For 7 films with (001) faces, we calculated electron affinity and minimum direct gap with LDA, using GPAW. The results are given in the following table. The geometries were taken from an earlier relaxation with PBEsol.

```
crystal      crystal structure                    film  electron affinity (eV)  minimum direct gap (eV)
TlHgSe(001)                  –  7 Å, Tl at the surface                   4.111                     0.41
KHgSe(001)                   –   7 Å, K at the surface                   2.659                     1.10
NaSb(001)               P2_1/c                   5.5 Å                   2.724                     1.15
TiO2(001)               rutile                   7.4 Å                   4.595                     1.49
LiGaO2(001)           P4_12_12                   6.4 Å                   4.054                     2.63
SiGeO4(001)               P2_1                  21.1 Å                   5.230                     2.86
KF(001)              rock salt                  10.6 Å                   0.957                     5.45
```

- Among these crystals, SiGeO4(001) has the largest electron affinity (5.230 eV), while KF(001) has the smallest (0.957 eV).
- For these crystals, knowing the electron affinity says little about the minimum direct gap.
- A similar electron affinity does not imply a similar minimum direct gap here. For TlHgSe(001) the electron affinity is 4.111 eV and the minimum direct gap 0.41 eV, for LiGaO2(001) the electron affinity is 4.054 eV and the minimum direct gap 2.63 eV.